What the table holds is the outward shift of the neighbours and maximum shift of a host atom of 14 point defects in crystals that contain magnesium, and every value comes from a PET-OMAD-S calculation run in UPET.

| crystal | crystal structure | defect | mean outward shift of neighbours (Å) | max. shift of a host atom (Å) |
|---|---|---|---|---|
| Mg4ZnSe5 | I4/m | Se vacancy (next to 4 Mg and 2 Zn), cell of 29 atoms | 0.263 | 0.31 |
| MgZn2 | cubic Laves | Mg vacancy, cell of 23 atoms | -0.025 | 0.12 |
| SrCa3Mg8 | P3m1 | Ca vacancy (next to 4 Ca and 12 Mg), cell of 35 atoms | 0.000 | 0.12 |
| Li2MgSi | P-43m | Li vacancy (site 2 of 3), cell of 31 atoms | -0.377 | 0.77 |
| MgZn3Se2S2 | P3m1 | Zn-on-Mg antisite, cell of 32 atoms | -0.081 | 0.09 |
| Mg6Te4SeS | C2/m | Mg vacancy (site 1 of 2), cell of 35 atoms | 0.100 | 0.25 |
| MgAlGaSe4 | I-4 | Se-on-Mg antisite, cell of 35 atoms | 0.120 | 0.30 |
| Mg5Au | R32 | Au-on-Mg antisite (next to 3 Au and 9 Mg), cell of 24 atoms | -0.051 | 0.23 |
| MgZn3S4 | P3m1 | S vacancy (site 1 of 4), +1% biaxial strain in the (0001) plane, cell of 31 atoms | -0.191 | 0.71 |
| MgAu | CsCl type | Au vacancy, cell of 31 atoms | -0.035 | 0.03 |
| MgHfB4 | Pmmm | Mg-on-Hf antisite, cell of 24 atoms | 0.023 | 0.04 |
| MgCuSn | half-Heusler | Mg-on-Sn antisite, cell of 24 atoms | 0.050 | 0.05 |
| MgW | Cmmm | W vacancy, −1.5% biaxial strain in the (001) plane, cell of 35 atoms | -0.027 | 0.20 |
| MgGa2O4 | spinel | Ga-on-Mg antisite, cell of 28 atoms | -0.064 | 0.07 |

Knowing the outward shift of the neighbours of one of these crystals wouldn't let us guess its maximum shift of a host atom with any confidence. Of all the crystals here, the Se vacancy in Mg4ZnSe5 gives the largest outward shift of the neighbours, 0.263 Å, and the Li vacancy in Li2MgSi the smallest outward shift of the neighbours, -0.377 Å. The 4 crystals that contain selenium have a mean outward shift of the neighbours of 0.101 Å, and the rest a mean of -0.070 Å.